**Volume per atom and net spin moment per atom of crystals of three elements: calculated values**

The table lists the volume per atom and net spin moment per atom of 9 crystals of three elements, calculated with PBE in SIESTA. The column for mean atomic mass followed from the composition alone and did not depend on the calculations.

```
crystal           volume per atom (Å³)  net moment per atom (μB)  mean atomic mass (u)
VMnO3 (R-3)                      10.41                     0.800                 30.78
ZrV3O8 (C2/m)                    10.74                     0.250                 31.00
HfVO4 (P2_1/c)                   11.36                     0.167                 48.90
Fe4Co3Ni (Im-3m)                 11.64                     2.163                 57.36
CdFeO2 (Pmmm)                    12.09                     0.000                 50.06
NiPtF6 (R-3)                     12.43                     0.250                 45.97
NiCuPt (P3m1)                    13.12                     0.213                105.77
Ti2MnCo (P4/mmm)                 13.16                     0.038                 52.40
MnAgBr2 (R3m)                    25.29                     1.077                 80.65
```

The volume per atom tended to rise with the mean atomic mass. Against this tendency, the mean atomic mass of Fe4Co3Ni (57.36 u) exceeded that of NiPtF6 (45.97 u), while the volume per atom of Fe4Co3Ni, at 11.64 Å³, was smaller than that of NiPtF6, at 12.43 Å³. A mean volume per atom of 16.29 Å³ was found for the 3 crystals that contain manganese, and one of 11.90 Å³ for the rest.